Results for crystals of three elements: density and density of states near the Fermi level

Runs in GPAW with PBEsol gave the density and density of states near the Fermi level of the 15 crystals of three elements listed in the table.

| crystal | density (g/cm³) | DOS within 0.2 eV of the Fermi level (states/eV per atom) |
|---|---|---|
| ScHf2Nb (Pmm2) | 9.88 | 0.934 |
| Fe3Co2Ni3 (P-4m2) | 8.89 | 0.768 |
| GePb3C2 (I-4m2) | 8.88 | 0.253 |
| VMoN2 (Pmm2) | 7.92 | 0.460 |
| NbMnC2 (Amm2) | 7.79 | 0.530 |
| Ni2SiGe (P2_1) | 7.57 | 0.367 |
| CoNi2O3 (P-3m1) | 7.02 | 1.054 |
| Al5CuAg4 (P-6m2) | 6.67 | 0.258 |
| NbPSe (Immm) | 6.61 | 0.473 |
| In2TeS (R-3m) | 6.43 | 0.469 |
| Cd3SiS (P3m1) | 6.39 | 0.379 |
| NaTaP2 (R-3m) | 5.92 | 0.353 |
| Al3NiCu2 (P-3m1) | 5.91 | 0.207 |
| Be2PbS3 (P-3m1) | 5.59 | 0.123 |
| InBP2 (P-4m2) | 4.44 | 0.083 |

Of the crystals in the table, ScHf2Nb had the highest density (9.88 g/cm³) and InBP2 the lowest density (4.44 g/cm³). Crystals with a higher density of states near the Fermi level mostly had a higher density as well.

NbPSe and GePb3C2 were one exception. Although NbPSe had the higher density of states near the Fermi level (0.473 states/eV per atom, against 0.253 states/eV per atom for GePb3C2), its density of 6.61 g/cm³ was lower than the 8.88 g/cm³ of GePb3C2. CoNi2O3 and VMoN2 also went against the trend. CoNi2O3 had the higher density of states near the Fermi level of the two (1.054 states/eV per atom against 0.460 states/eV per atom), but its density was lower, at 7.02 g/cm³ against 7.92 g/cm³ for VMoN2. The 3 crystals that contain phosphorus had a mean density of 5.66 g/cm³. The others had a mean of 7.41 g/cm³. The density of GePb3C2 (8.88 g/cm³) differed clearly from that of Al5CuAg4 (6.67 g/cm³), even though their density of states near the Fermi level was nearly equal (0.253 states/eV per atom and 0.258 states/eV per atom).